We calculated the minimum direct gap, elastic constant C11 and volume per atom of 9 crystals of two elements with LDA. The calculations were run in GPAW, and the results are collected in the table below. The mean atomic mass is given from the formula of each crystal. No calculation of the structure enters it.

| crystal | minimum direct gap (eV) | C11 (GPa) | volume per atom (Å³) | mean atomic mass (u) |
|---|---|---|---|---|
| Sn3As4 (P-43m) | 0.67 | 68 | 26.19 | 94 |
| Li3As (P6_3/mmc) | 1.93 | 99 | 15.17 | 24 |
| Sc2Se3 (P-3m1) | 1.68 | 105 | 22.86 | 65 |
| Si3As4 (P-43m) | 0.44 | 110 | 20.72 | 55 |
| InP (wurtzite) | 0.67 | 121 | 24.57 | 73 |
| Cu2O (Pn-3m) | 0.68 | 158 | 12.21 | 48 |
| BP (P-6m2) | 0.67 | 428 | 15.46 | 21 |
| GaN (rock salt) | 2.94 | 450 | 9.32 | 42 |
| SiC (wurtzite) | 3.90 | 520 | 10.21 | 20 |

The elastic constant C11 and the volume per atom tend to run in opposite directions here. Where the elastic constant C11 is higher, the volume per atom is mostly smaller. Compare InP with Li3As: the elastic constant C11 of InP is higher (121 GPa against 99 GPa), while its volume per atom is larger (24.57 Å³ against 15.17 Å³). This runs against the tendency.